Calculated shear modulus, bulk modulus and formation energy of crystals that contain zinc

The table below lists the shear modulus, bulk modulus and formation energy of 11 crystals that contain zinc, all calculated with PET-OMAD-S+D3(BJ) in UPET 0.3.1.

| crystal | structure | shear modulus (GPa) | bulk modulus (GPa) | formation energy (eV/atom) |
|---|---|---|---|---|
| MgZnSe2 | P3m1 | 16 | 56 | −0.8676 |
| ZnCd3Se4 | P2_1 | 16 | 58 | −0.5058 |
| ZnCd3Te2Se2 | Pm | 15 | 52 | −0.3804 |
| Zn2GeSnN4 | Pc | 77 | 164 | −0.2699 |
| Zn3Te2S | P3m1 | 26 | 60 | −0.4365 |
| ZnIn2Se4 | Ama2 | 20 | 40 | −0.5000 |
| Zn3AlGaN4 | Cc | 28 | 101 | −0.3625 |
| MgZnSe2 | R3m | 18 | 57 | −0.8687 |
| Zn5Te2Se2S | Imm2 | 27 | 64 | −0.5090 |
| ZnGeN2 | R-3m | 117 | 218 | −0.0591 |
| Zn6SeS5 | P-4m2 | 32 | 79 | −0.8243 |

On the whole, the bulk modulus and the shear modulus go up together: a higher bulk modulus tends to come with a higher shear modulus. The trend breaks for ZnCd3Se4 and ZnIn2Se4. ZnCd3Se4 has a bulk modulus of 58 GPa and ZnIn2Se4 one of 40 GPa, yet the shear modulus is 16 GPa for ZnCd3Se4 and 20 GPa for ZnIn2Se4, so lower for ZnCd3Se4. In terms of shear modulus, ZnCd3Te2Se2 sits at the low end with 15 GPa and ZnGeN2 at the high end with 117 GPa. The 3 crystals that contain nitrogen have a mean shear modulus of 74 GPa, the others one of 21 GPa.